The table below lists density, maximum zone-centre phonon frequency without LO shift, Poisson's ratio and shear modulus for 10 crystals that contain iron. These are calculated values, obtained with EAM using LAMMPS.

| crystal | structure | density (g/cm³) | max. phonon at Γ, no LO shift (cm⁻¹) | Poisson's ratio | shear modulus (GPa) |
|---|---|---|---|---|---|
| FePd3 | Cu3Au type | 11.1 | 227.5 | 0.36 | 59 |
| Fe7NiPt8 | Cmmm | 16.3 | 234.5 | 0.38 | 57 |
| Fe2Ni2AuPt3 | Pmm2 | 16.1 | 239.1 | 0.38 | 52 |
| FeNiPt2 | P2/m | 16.6 | 248.2 | 0.38 | 55 |
| FeCoPd | P3m1 | 9.6 | 260.3 | 0.36 | 53 |
| Fe2Co3Ni2Pd | Pmm2 | 9.0 | 295.0 | 0.35 | 51 |
| Fe2Co2Ni3Pt | Pmm2 | 11.0 | 299.9 | 0.35 | 57 |
| Fe2Co5Pd3 | P3m1 | 9.6 | 302.0 | 0.36 | 54 |
| AlFeNi6 | P4/mmm | 7.9 | 345.9 | 0.31 | 62 |
| Fe7Ni | C2/m | 8.1 | 373.5 | 0.32 | 77 |

FeNiPt2 has the highest density, at 16.6 g/cm³, while AlFeNi6 has the lowest, at 7.9 g/cm³. The density and the Poisson's ratio broadly move together here. A higher density usually means a higher Poisson's ratio, though not in every case. Fe2Co2Ni3Pt and FeCoPd are a case where the trend breaks. Although Fe2Co2Ni3Pt has the higher density, at 11.0 g/cm³ versus 9.6 g/cm³, its Poisson's ratio is lower, at 0.35 versus 0.36. Splitting the table helps here: the 4 crystals that contain platinum average 15.0 g/cm³ in density, the others 9.2 g/cm³.